### Calculated values of bulk modulus and Debye temperature for crystals of space group Pm-3m

The table lists the bulk modulus and Debye temperature of 14 crystals of space group Pm-3m, which we calculate with PBEsol in Quantum ESPRESSO 7.5.

\begin{tabular}{lrr}
\hline
crystal & bulk modulus (GPa) & elastic Debye temperature (K) \\
\hline
CsK3I4 & 11.1 & 116.6 \\
K3LiI4 & 14.0 & 140.8 \\
NaLi3I4 & 20.9 & 192.4 \\
NaLi3Br4 & 26.5 & 257.6 \\
Cs3NaF4 & 27.3 & 191.7 \\
Na4Cl3F & 28.2 & 333.6 \\
Sr3BiAs & 30.9 & 205.2 \\
RbK3F4 & 32.7 & 295.6 \\
NaLi3Cl4 & 33.4 & 389.8 \\
Pb4Te3Se & 47.3 & 189.2 \\
Mg8Si3Ge & 55.2 & 517.8 \\
LaSc3As4 & 81.6 & 356.6 \\
BaSr3O4 & 88.6 & 392.7 \\
MgNi3C & 194.3 & 474.6 \\
\hline
\end{tabular}

The Debye temperature tends to rise with the bulk modulus: where the bulk modulus is higher, the Debye temperature is mostly higher too. The tendency does not hold for Pb4Te3Se and NaLi3Br4. Although Pb4Te3Se has the higher bulk modulus of the two, 47.3 GPa against 26.5 GPa, its Debye temperature of 189.2 K is lower than the 257.6 K of NaLi3Br4.

The tendency fails for BaSr3O4 and Mg8Si3Ge too. Here BaSr3O4 reaches the higher bulk modulus (88.6 GPa against 55.2 GPa), and yet the Debye temperature of BaSr3O4 is lower than that of Mg8Si3Ge, at 392.7 K compared with 517.8 K. MgNi3C has the highest bulk modulus in the table, 194.3 GPa, and CsK3I4 has the lowest bulk modulus, 11.1 GPa. Averaged over the 3 crystals that contain iodine, the bulk modulus is 15.3 GPa, against 58.7 GPa for the remaining crystals. Going down the group in the series NaLi3Cl4 33.4 GPa, NaLi3Br4 26.5 GPa, NaLi3I4 20.9 GPa, the bulk modulus decreases at every step.